Results for point defects in crystals that contain carbon: maximum atomic spin moment and maximum atomic orbital moment

We calculated the maximum atomic spin moment and maximum atomic orbital moment of 7 point defects in crystals that contain carbon with PBEsol+SOC as implemented in VASP 6.6.1, and the values are collected in the table. Prior to these calculations, the structures were relaxed with r2SCAN.

| crystal | crystal structure | defect | max. spin moment of an atom (μB) | max. orbital moment of an atom (μB) |
|---|---|---|---|---|
| CuCSN | R3m | 25% Co | 1.61 | 0.167 |
| MgCN2 | P6_3/mmc | Au-doped, cell of 72 atoms | 0.38 | 0.148 |
| CuBC4N4 | P-43m | 25% Se | 0.31 | 0.109 |
| CaCdC2O6 | R-3 | Ag-doped, cell of 40 atoms | 0.36 | 0.080 |
| Sc4C3 | I-43d | Mn-doped, cell of 28 atoms | 2.86 | 0.021 |
| MnCN2 | R-3m | P-doped, cell of 32 atoms | 4.33 | 0.002 |
| SiC | zinc blende | Li-doped, cell of 54 atoms | 0.10 | 0.000 |

Among these crystals, the maximum atomic orbital moment reached its maximum of 0.167 μB for CuCSN with 25% Co and its minimum of 0.000 μB for Li-doped SiC. The data gave no indication that the maximum atomic spin moment and the maximum atomic orbital moment were related. Averaged over the 4 crystals that contain nitrogen, the maximum atomic orbital moment was 0.106 μB, whereas the average over the rest was 0.034 μB.